Calculated refractive index, minimum optical phonon frequency and volume per atom, crystals of space group R32

Below: refractive index, minimum optical phonon frequency and volume per atom for 8 crystals of space group R32, as calculated with PBEsol in VASP.

| crystal | long-wavelength refractive index | min. optical phonon at Γ (cm⁻¹) | volume per atom (Å³) |
|---|---|---|---|
| ScGaO3 | 2.2 | 170.7 | 10.7 |
| YInO3 | 2.1 | 135.0 | 13.6 |
| MgSnO3 | 2.0 | 193.9 | 11.3 |
| AlGaO3 | 1.9 | 189.7 | 9.1 |
| BaAl2B2O7 | 1.6 | 30.5 | 14.8 |
| CsBe2BO3F2 | 1.5 | 68.2 | 13.5 |
| RbBe2BO3F2 | 1.5 | 72.6 | 12.6 |
| KBe2BO3F2 | 1.5 | 78.0 | 11.8 |

In most cases, a crystal with a higher minimum optical phonon frequency showed a smaller volume per atom. Against this tendency, the volume per atom of YInO3 (13.6 Å³) was larger than that of RbBe2BO3F2 (12.6 Å³), even though YInO3 had the higher minimum optical phonon frequency (135.0 cm⁻¹ against 72.6 cm⁻¹). At the top of the range for minimum optical phonon frequency stood MgSnO3 with 193.9 cm⁻¹, and at the bottom stood BaAl2B2O7 with 30.5 cm⁻¹.